For 17 crystals that contain lanthanum, the density, volume per atom and formation energy were computed with MACE-MPA-0 in MACE. The table shows them. The calculations do not establish that all of these crystals can be made. A few of them exist only on paper.

<table>
<tr><th>crystal</th><th>density (g/cm³)</th><th>volume per atom (Å³)</th><th>formation energy (eV/atom)</th></tr>
<tr><td>La3Sc (Imm2)</td><td>5.67</td><td>33.8</td><td>0.0586</td></tr>
<tr><td>LaNd (R-3m)</td><td>6.49</td><td>36.2</td><td>0.0030</td></tr>
<tr><td>LaZnTl (P6_3/mmc)</td><td>8.77</td><td>25.8</td><td>-0.3734</td></tr>
<tr><td>NaLaBiI (P4/mmm)</td><td>5.74</td><td>36.0</td><td>-1.0870</td></tr>
<tr><td>LaYBr6 (P-6)</td><td>4.41</td><td>33.3</td><td>-2.1049</td></tr>
<tr><td>LaYCl6 (P-3)</td><td>3.50</td><td>26.1</td><td>-2.4648</td></tr>
<tr><td>LaAsO3 (P2_1/m)</td><td>5.95</td><td>14.6</td><td>-2.6005</td></tr>
<tr><td>La2PtO4 (I4/mmm)</td><td>8.22</td><td>15.5</td><td>-2.6912</td></tr>
<tr><td>La4S3O3 (P2/m)</td><td>5.32</td><td>21.8</td><td>-2.7157</td></tr>
<tr><td>La4CuPtO8 (Cmmm)</td><td>7.37</td><td>15.2</td><td>-2.7710</td></tr>
<tr><td>LaScAlBiO6 (R3)</td><td>6.44</td><td>13.3</td><td>-2.8108</td></tr>
<tr><td>CaLaGaO4 (I4mm)</td><td>5.68</td><td>13.1</td><td>-2.8776</td></tr>
<tr><td>Sr2LaZrO6 (Fm-3m)</td><td>4.87</td><td>17.1</td><td>-2.9504</td></tr>
<tr><td>La3ScAl4O12 (Im-3m)</td><td>5.89</td><td>10.7</td><td>-3.3368</td></tr>
<tr><td>La2ScAlO6 (P2_1/c)</td><td>6.02</td><td>12.3</td><td>-3.5639</td></tr>
<tr><td>La3YO6 (R-3)</td><td>5.62</td><td>17.8</td><td>-3.6405</td></tr>
<tr><td>La6LuYO12 (R-3)</td><td>6.09</td><td>17.6</td><td>-3.6532</td></tr>
</table>

- LaNd has the largest volume per atom in the table (36.2 Å³). The smallest volume per atom belongs to La3ScAl4O12 (10.7 Å³).
- On the whole, the volume per atom is larger where the formation energy is higher.
- Compare LaAsO3 with La3YO6: formation energy -2.6005 eV/atom against -3.6405 eV/atom, volume per atom 14.6 Å³ against 17.8 Å³. The formation energy of LaAsO3 is higher, and still its volume per atom is smaller.
- Of the crystals, 11 contain oxygen. Their mean volume per atom is 15.4 Å³, that of the others 31.9 Å³.